The table below lists the electron affinity, band gap and ionisation energy of 15 films that contain indium, which I calculated with HSE06 in VASP. I used structures that had been relaxed beforehand with LDA.

\begin{tabular}{lrrrrr}
\hline
crystal & crystal structure & film & electron affinity (eV) & band gap (eV) & ionisation energy (eV) \\
\hline
Sc2InN3(11-20) & P3m1 & 6.9 Å & 2.390 & 2.291 & 4.68 \\
ScInN2(110) & P4/mmm & 11.3 Å & 3.087 & 1.028 & 4.12 \\
In3AsP2(11-20) & P3m1 & 4.2 Å & 3.305 & 2.339 & 5.64 \\
InTlSe2(101) & I4/mcm & 7.6 Å & 3.364 & 1.820 & 5.18 \\
AlInAsP(11-20) & R3m & 4.1 Å & 3.418 & 2.553 & 5.97 \\
In3SbAsP(100) & Imm2 & 8.6 Å & 3.643 & 1.403 & 5.05 \\
InAgAsI(11-20) & R3m & 8.6 Å & 3.673 & 2.113 & 5.79 \\
AlIn2As2P(010) & Cm & 8.3 Å & 3.676 & 1.941 & 5.62 \\
InAlN2(110) & I-42d & 6.6 Å & 3.771 & 2.159 & 5.93 \\
Al5InSb6(10-10) & P31m & 13.1 Å & 3.788 & 1.519 & 5.31 \\
InGaZnO4(11-20) & R3m & 8.2 Å & 3.971 & 3.140 & 7.11 \\
InN(10-10) & wurtzite & 6.1 Å & 4.248 & 1.360 & 5.61 \\
InSb(110) & zinc blende & 6.8 Å & 4.303 & 0.619 & 4.92 \\
In3As2P(010) & Imm2 & 6.3 Å & 4.336 & 1.064 & 5.40 \\
GaInAsP(11-20) & R3m & 6.1 Å & 4.572 & 0.882 & 5.45 \\
\hline
\end{tabular}

Of all the crystals in the table, InGaZnO4(11-20) came out with the largest band gap, 3.140 eV, while InSb(110) came out with the smallest band gap, 0.619 eV. There was a general tendency for a higher ionisation energy to go with a larger band gap. One exception was InN(10-10): its ionisation energy was higher than that of Sc2InN3(11-20) (5.61 eV against 4.68 eV), yet its band gap was smaller (1.360 eV against 2.291 eV). The comparison of GaInAsP(11-20) with In3SbAsP(100) was one more case that did not follow the trend. The ionisation energy was higher for GaInAsP(11-20), at 5.45 eV compared with 5.05 eV for In3SbAsP(100), yet the band gap of GaInAsP(11-20) was smaller, at 0.882 eV compared with 1.403 eV. For the 3 crystals that contain antimony, the band gap averaged 1.180 eV, compared with 1.891 eV for the remaining ones.